The table below lists the change in volume per atom and distance to the site's neighbours of 14 point defects in crystals that contain zinc, all calculated with r2SCAN+rVV10 in the unnamed plane-wave code.

| crystal | crystal structure | defect | change in volume (%) | mean distance to neighbours (Å) |
|---|---|---|---|---|
| TiZnO3 | R3c | Bi-doped, cell of 40 atoms | 3.26 | 2.1347 |
| ZnAlCu12Bi2 | P-6m2 | 25% Pb | -0.63 | 2.7271 |
| ZnSnO3 | R-3 | Nb-doped, cell of 40 atoms | 0.74 | 2.0181 |
| ZnGaNO | Pca2_1 | Se-doped, cell of 32 atoms | 5.59 | 2.3691 |
| Mg3Zn2CdO6 | P31m | Ga-doped, cell of 36 atoms | 0.51 | 1.8630 |
| InGaZnO4 | R3m | Mn-doped, cell of 49 atoms | -1.11 | 2.0662 |
| Zn3CdO4 | Cm | Y-doped, cell of 32 atoms | 2.77 | 2.1598 |
| ZnTe | wurtzite | 5.56% Fe | 0.01 | 2.6243 |
| ZnS | P6_3mc | Hg-doped, cell of 32 atoms | 1.79 | 2.4989 |
| Mg2Zn5O7 | R3m | Y-doped, cell of 42 atoms | 2.84 | 2.1337 |
| MgZn3O4 | P-4m2 | P-doped, cell of 32 atoms | 3.47 | 2.2374 |
| ZnCu2SiTe4 | I-42m | Sn-doped, cell of 32 atoms | 1.88 | 2.7659 |
| Cu2ZnSnS4 | I-42m | Be-doped, cell of 32 atoms | -3.40 | 2.1360 |
| ZnSnAs2 | I-42d | Ag-doped, cell of 32 atoms | 0.65 | 2.5297 |

Of the crystals in the table, Se-doped ZnGaNO has the largest change in volume per atom, at 5.59 %, and Be-doped Cu2ZnSnS4 has the smallest change in volume per atom, at -3.40 %. Knowing the change in volume per atom of a crystal here tells us little about its distance to the site's neighbours. Taking only the 3 crystals that contain copper, we get a mean change in volume per atom of -0.72 %. The other crystals give 1.87 %.